# Log entry: band gaps of crystals of space group P-3m1 that contain arsenic

For 6 crystals of space group P-3m1 that contain arsenic I ran WC calculations in FLEUR to get the band gaps. The values are in the table. I used structures relaxed beforehand with r2SCAN. The mean atomic mass is fixed by the formula, so it is not part of the calculated results.

| crystal | band gap (eV) | mean atomic mass (u) |
|---|---|---|
| Mg3As2 | 0.9 | 45 |
| Zr2As2S | 0.4 | 73 |
| SrZn2As2 | 0.2 | 74 |
| V4AsPC2 | 0.0 | 42 |
| LaAl2As2 | 0.0 | 69 |
| AlInAs2 | 0.0 | 73 |

I checked whether the band gap tracks the mean atomic mass, and in this set it does not in any clear way.